This table lists the volume per atom, elastic constant C13 and heat capacity at 300 K of 9 crystals of space group R-3m. We calculate all values with PBEsol in VASP.

<table>
<tr><th>crystal</th><th>volume per atom (Å³)</th><th>C13 (GPa)</th><th>isobaric heat capacity at 300 K (J/(K·mol of atoms))</th></tr>
<tr><td>TiSiN2</td><td>8.4</td><td>101.4</td><td>16.65</td></tr>
<tr><td>KScO2</td><td>13.5</td><td>42.6</td><td>21.05</td></tr>
<tr><td>SrHgO2</td><td>20.1</td><td>50.8</td><td>21.53</td></tr>
<tr><td>P</td><td>15.1</td><td>25.6</td><td>22.12</td></tr>
<tr><td>Li3Al2</td><td>15.9</td><td>3.0</td><td>22.14</td></tr>
<tr><td>CsLuS2</td><td>26.8</td><td>26.8</td><td>24.02</td></tr>
<tr><td>CdPbSe2</td><td>25.3</td><td>49.0</td><td>25.34</td></tr>
<tr><td>Ba2SbCl</td><td>38.1</td><td>17.3</td><td>25.52</td></tr>
<tr><td>AgInTe2</td><td>26.0</td><td>50.2</td><td>25.87</td></tr>
</table>

The volume per atom ranges from 8.4 Å³ for TiSiN2 to 38.1 Å³ for Ba2SbCl. The data show a tendency for the heat capacity at 300 K to follow the volume per atom, so crystals with a larger volume per atom mostly show a higher heat capacity at 300 K. SrHgO2 breaks the pattern relative to P. Its volume per atom is larger (20.1 Å³ against 15.1 Å³), while its heat capacity at 300 K is lower (21.53 J/(K·mol of atoms) against 22.12 J/(K·mol of atoms)).